### Calculated volume per atom, maximum atomic spin moment and lattice parameter c of crystals of space group Pbam that contain antimony

Using PBE+U as implemented in VASP, the volume per atom, maximum atomic spin moment and lattice parameter c of 11 crystals of space group Pbam that contain antimony were calculated. The results are shown below. The mean atomic mass is included for comparison. It follows from the formula and was not calculated.

```
crystal,volume per atom (Å³),max. spin moment of an atom (μB),mean atomic mass (u),c (Å)
Ga2Ni2Sb2O9,13.58,1.6,43.0,6.007
Cr2Al2Sb2O9,12.92,2.9,36.4,5.893
Sr3Gd2Mg2Sb6,32.33,6.9,104.3,4.566
V2Ga2Sb2O9,13.82,1.9,41.9,6.009
Cr2Ga2Sb2O9,13.44,2.9,42.1,5.977
Mn4Sb2O9,13.93,4.2,40.5,6.188
Ga2Fe2Sb2O9,13.70,4.3,42.6,6.002
Al2Ni2Sb2O9,13.11,1.7,37.3,5.926
Eu5Al2Sb6,32.41,6.7,118.8,4.581
Mn2Al2Sb2O9,12.86,4.0,36.8,5.928
Al2Co2Sb2O9,11.89,0.0,37.3,5.786
```

In this table, the lattice parameter c and the maximum atomic spin moment show no clear relation to each other. Among these crystals, Mn4Sb2O9 has the largest lattice parameter c, at 6.188 Å, and Sr3Gd2Mg2Sb6 the smallest, at 4.566 Å.

These results do not establish that every crystal listed can be made. Some of them are known only from calculations.